We calculated the maximum shift of a host atom and defect formation energy for 9 phosphorus interstitials in crystals that contain phosphorus with MACE-MPA-0 in MACE 0.3.16, and the results are listed below.

| crystal | crystal structure | defect | max. shift of a host atom (Å) | defect formation energy (eV) |
|---|---|---|---|---|
| Ru2SbP | Pmn2_1 | P interstitial, cell of 33 atoms | 0.657 | 1.51 |
| GaIn2B3P3N3 | P31m | P interstitial, cell of 37 atoms | 1.166 | 1.99 |
| Al2Ga2As3P | P3m1 | P interstitial, cell of 33 atoms | 1.174 | 2.15 |
| AlIn3P4 | P-43m | P interstitial, cell of 33 atoms | 1.041 | 2.24 |
| NiSi3P4 | I-42m | P interstitial, cell of 33 atoms | 0.903 | 2.30 |
| ZrCuSiP | P4/nmm | P interstitial, cell of 33 atoms | 2.021 | 2.48 |
| Al3InP4 | P-43m | P interstitial, cell of 33 atoms | 1.037 | 2.75 |
| Al4AsP3 | Pm | P interstitial, cell of 33 atoms | 1.082 | 2.81 |
| BP | wurtzite | P interstitial, cell of 37 atoms | 1.047 | 5.45 |

The maximum shift of a host atom does not follow the defect formation energy in any clear way for these crystals. Of all the crystals in the table, the P interstitial in BP has the highest defect formation energy, 5.45 eV, and the P interstitial in Ru2SbP has the lowest, 1.51 eV.